Calculations with LDA in GPAW supply the band gaps of the 11 crystals of three elements gathered in the following table. Prior to the calculations, r2SCAN+D3(BJ) was used to relax the crystal structures. Only the mean atomic mass was not calculated, since it follows directly from the formula.

```
crystal           band gap (eV)  mean atomic mass (u)
Zr3Se4S2 (P-3m1)            0.2                 72.63
W2Te3S (Pm)                 0.0                130.42
SnPbO2 (P4mm)               0.5                 89.48
Al2Ge4O11 (P-1)             2.2                 30.62
BiSeCl (Pnma)               1.5                107.80
Pt3TeSe5 (P3m1)             0.0                123.08
GaSeBr7 (Pc)                2.0                 78.67
MgSnO2 (P4mm)               1.5                 43.75
Ta3ReS8 (P-6m2)             0.0                 82.13
HfTiSe4 (P2/m)              0.0                 90.37
AsPO4 (Pnma)                4.8                 28.32
```

A higher mean atomic mass is, for the most part, accompanied by a smaller band gap. An exception appears with BiSeCl and Ta3ReS8. Although BiSeCl has the higher mean atomic mass (107.80 u against 82.13 u), its band gap of 1.5 eV is larger than the 0.0 eV of Ta3ReS8. On average, the band gap is 2.2 eV for the 4 crystals that contain oxygen, against 0.5 eV for the rest.